I ran revPBE calculations in SIESTA 5.4.2 for 7 crystals of space group P-4m2 that contain nitrogen, and the table below gives the lattice parameter a and formation energy that came out of them.

| crystal | a (Å) | formation energy (eV/atom) |
|---|---|---|
| InBN2 | 2.97 | 0.040 |
| InAlN2 | 3.34 | -0.570 |
| Al2PN | 3.52 | -0.737 |
| ScInN2 | 3.57 | -0.806 |
| HfMoN2F2 | 3.64 | -1.610 |
| HfTiN2F2 | 3.61 | -2.175 |
| ZrHfN2F2 | 3.69 | -2.411 |

The formation energy tends to move opposite to the lattice parameter a, in the sense that crystals whose lattice parameter a is larger mostly have a lower formation energy. Not every pair fits, though. HfMoN2F2 has a lattice parameter a of 3.64 Å and HfTiN2F2 one of 3.61 Å, so HfMoN2F2 is the one with the larger lattice parameter a, and still its formation energy of -1.610 eV/atom is higher than the -2.175 eV/atom of HfTiN2F2. The 3 crystals that contain indium have a mean lattice parameter a of 3.29 Å, while the others average 3.62 Å.